The values below are lattice thermal conductivity at 300 K, static permittivity, Grüneisen parameter and birefringence of 6 crystals of space group P3m1, computed with PBEsol as implemented in VASP 6.6.1.

| crystal | lattice thermal conductivity at 300 K (W/(m K)) | static relative permittivity | Grüneisen parameter at 300 K | birefringence, extraordinary less ordinary index |
|---|---|---|---|---|
| YAlN2 | 22.62 | 12.4 | 0.913 | -0.14 |
| AlGa2N3 | 128.18 | 9.7 | 0.805 | -0.01 |
| Al2GaN3 | 130.73 | 9.0 | 0.778 | 0.00 |
| MgBeSe2 | 15.22 | 8.2 | 0.717 | 0.02 |
| Al3AsP2 | 46.18 | 10.9 | 0.450 | 0.00 |
| Al2AsP | 45.12 | 11.1 | 0.443 | 0.00 |

Of all entries, YAlN2 has the largest Grüneisen parameter, 0.913, and Al2AsP the smallest, 0.443. Most crystals with a larger Grüneisen parameter show a lower birefringence, although the pattern is not strict. Against this tendency, MgBeSe2 combines a larger Grüneisen parameter than Al2AsP (0.717 against 0.443) with a birefringence that is higher (0.02 against 0.00). The mean Grüneisen parameter is 0.832 among the 3 crystals that contain nitrogen and 0.537 among the others.